## Ionisation energy and minimum direct gap of films with (001) faces, a worked exercise

We begin with a table of 21 films with (001) faces, giving the ionisation energy and minimum direct gap of each as calculated with LDA in the program GPAW. The crystal structures had been relaxed beforehand with r2SCAN.

| crystal | crystal structure | film | ionisation energy (eV) | minimum direct gap (eV) |
|---|---|---|---|---|
| Pb3TeSe2(001) | Immm | 19.8 Å | 4.718 | 0.2 |
| Pb2TeSe(001) | C2/m | 14.5 Å | 4.221 | 0.6 |
| PbS(001) | rock salt | 14.8 Å | 4.602 | 0.7 |
| PbSe(001) | rock salt | 9.4 Å | 4.651 | 0.7 |
| CdSb(001) | Pbca | 8.5 Å | 4.754 | 0.8 |
| SiGeO4(001) | P-42_1m | 16.8 Å | 6.410 | 0.9 |
| SnO2(001) | Fd-3m | 6.7 Å | 6.477 | 1.2 |
| KSbS2(001) | C2/c | 14.6 Å | 4.956 | 1.2 |
| Si3Sn(001) | Cmcm | 6.0 Å, H-capped | 4.911 | 1.4 |
| TiO2(001) | Pbcn | 7.3 Å | 6.975 | 2.1 |
| MgC2(001) | I4/mmm | 16.9 Å | 6.961 | 2.1 |
| HfSnO4(001) | P2_1/c | 10.7 Å | 6.990 | 2.2 |
| BaO(001) | rock salt | 8.2 Å | 3.441 | 2.2 |
| SiO2(001) | rutile | 9.4 Å | 6.980 | 2.6 |
| MgS(001) | rock salt | 15.5 Å | 5.841 | 2.9 |
| NaHS(001) | P2_1/m | 11.6 Å | 5.457 | 3.0 |
| MgSiO3(001) | C2/c | 7.4 Å | 6.196 | 3.3 |
| AlN(001) | rock salt | 10.1 Å | 5.074 | 3.5 |
| ZrGeO4(001) | I4_1/a | 5.3 Å | 7.695 | 3.6 |
| CsClO4(001) | F-43m | 8.1 Å | 7.332 | 5.5 |
| Li2SO4(001) | P2_1/c | 7.9 Å | 7.212 | 5.8 |

Crystals with a larger minimum direct gap tend, on the whole, to have a higher ionisation energy as well. Compare AlN(001) with TiO2(001): AlN(001) has the larger minimum direct gap, 3.5 eV as against 2.1 eV, and yet its ionisation energy (5.074 eV) is lower than that of TiO2(001) (6.975 eV). Comparing BaO(001) with SiGeO4(001) gives another exception. Although BaO(001) has the larger minimum direct gap, at 2.2 eV against 0.9 eV, its ionisation energy of 3.441 eV is lower than the 6.410 eV found for SiGeO4(001). At one end of the range of minimum direct gaps stands Li2SO4(001), with 5.8 eV. At the other end is Pb3TeSe2(001), with 0.2 eV.